Effective electron mass and band gap of crystals of space group P6_3mc: calculated values

I ran PBEsol calculations in SIESTA for 13 crystals of space group P6_3mc, and the table gives their effective electron mass and band gap. Mean atomic masses are taken from the formulas and are not calculated results.

| crystal | electron mass (mₑ) | band gap (eV) | mean atomic mass (u) |
|---|---|---|---|
| VAlC2 | 0.66 | 0.6 | 25.49 |
| CuCSN | 0.78 | 1.9 | 30.41 |
| SnSiO4 | 0.51 | 2.6 | 35.13 |
| Mg2Pd3O8 | 1.39 | 0.7 | 38.14 |
| GeSnO4 | 0.25 | 1.4 | 42.56 |
| HfGeO4 | 0.76 | 4.9 | 52.52 |
| MgSn4O5 | 0.59 | 0.4 | 57.91 |
| Mg2Pt3O8 | 1.35 | 1.0 | 58.60 |
| CdZnS2 | 0.15 | 1.5 | 60.48 |
| Ga3As2P | 0.10 | 0.8 | 65.00 |
| SnC | 0.09 | 1.0 | 65.36 |
| KZnSb | 0.06 | 0.4 | 75.41 |
| ZnHgS2 | 0.08 | 0.6 | 82.52 |

Where the effective electron mass is larger, the mean atomic mass is mostly lower. The tendency does not hold for Mg2Pt3O8 and SnSiO4. With 1.35 mₑ against 0.51 mₑ, Mg2Pt3O8 has the larger effective electron mass, but its mean atomic mass, 58.60 u, is higher than that of SnSiO4, 35.13 u. I expect the band gaps from PBEsol to be smaller than measured ones, as is usual for this method.